Table of work function and density of states near the Fermi level for films with (010) faces that contain germanium

Listed here are 9 films with (010) faces that contain germanium with their work function and density of states near the Fermi level, all calculated with PBE using CP2K 2026.2. The structures used had previously been relaxed with LDA.

```
crystal        crystal structure    film  work function (eV)  DOS within 0.2 eV of the Fermi level (states/eV per atom)
TiTaGe2(010)                Amm2   8.9 Å                3.78                                                       0.77
NiGe(010)                   Pnma   6.8 Å                4.62                                                       0.45
Pt2SiGe(010)              Pmc2_1   6.0 Å                4.66                                                       0.54
TaSiGe(010)                 Fdd2  10.9 Å                4.53                                                       0.61
WSiGe(010)                  Cmmm   4.0 Å                4.50                                                       0.96
CoNiSiGe(010)             Pmc2_1  17.2 Å                4.45                                                       0.35
Si4GeC(010)                 Imm2   5.4 Å                4.79                                                       0.46
NiPdGe2(010)              Pmc2_1   5.9 Å                4.24                                                       0.54
NiPdSiGe(010)             Pmc2_1  17.7 Å                4.28                                                       0.38
```

There is no evident connection here between work function and density of states near the Fermi level. The work function of TaSiGe(010), 4.53 eV, is close to that of WSiGe(010), 4.50 eV. Their densities of states near the Fermi level, however, are 0.61 states/eV per atom and 0.96 states/eV per atom.